The table lists the phonon-limited resistivity at 300 K and shear modulus of 10 crystals of space group I4/mcm, calculated with PBEsol in the unnamed code.

```json
[
  {"crystal": "InAu2", "resistivity from phonons at 300 K (μΩ cm)": 11.0, "shear modulus (GPa)": 32.15},
  {"crystal": "Ta2Ni", "resistivity from phonons at 300 K (μΩ cm)": 46.1, "shear modulus (GPa)": 90.63},
  {"crystal": "Al5Co", "resistivity from phonons at 300 K (μΩ cm)": 33.5, "shear modulus (GPa)": 51.82},
  {"crystal": "Ta2Co", "resistivity from phonons at 300 K (μΩ cm)": 39.5, "shear modulus (GPa)": 84.80},
  {"crystal": "In2Ir", "resistivity from phonons at 300 K (μΩ cm)": 17.6, "shear modulus (GPa)": 45.62},
  {"crystal": "In2Rh", "resistivity from phonons at 300 K (μΩ cm)": 13.1, "shear modulus (GPa)": 42.25},
  {"crystal": "Ir3Ge", "resistivity from phonons at 300 K (μΩ cm)": 74.5, "shear modulus (GPa)": 124.53},
  {"crystal": "In2Co", "resistivity from phonons at 300 K (μΩ cm)": 11.1, "shear modulus (GPa)": 46.84},
  {"crystal": "CuIr2", "resistivity from phonons at 300 K (μΩ cm)": 77.4, "shear modulus (GPa)": 54.26},
  {"crystal": "Al5Cu", "resistivity from phonons at 300 K (μΩ cm)": 10.4, "shear modulus (GPa)": 39.13}
]
```

Phonon-limited resistivity at 300 K and shear modulus tend to rise together: a higher phonon-limited resistivity at 300 K mostly means a higher shear modulus. CuIr2 and Ta2Ni run against the tendency. CuIr2 has the higher phonon-limited resistivity at 300 K, 77.4 μΩ cm against 46.1 μΩ cm, yet the lower shear modulus, 54.26 GPa against 90.63 GPa. The phonon-limited resistivity at 300 K ranges from 10.4 μΩ cm for Al5Cu to 77.4 μΩ cm for CuIr2. Crystals that contain indium (4 in the table) average 13.2 μΩ cm in phonon-limited resistivity at 300 K, the remaining ones 46.9 μΩ cm.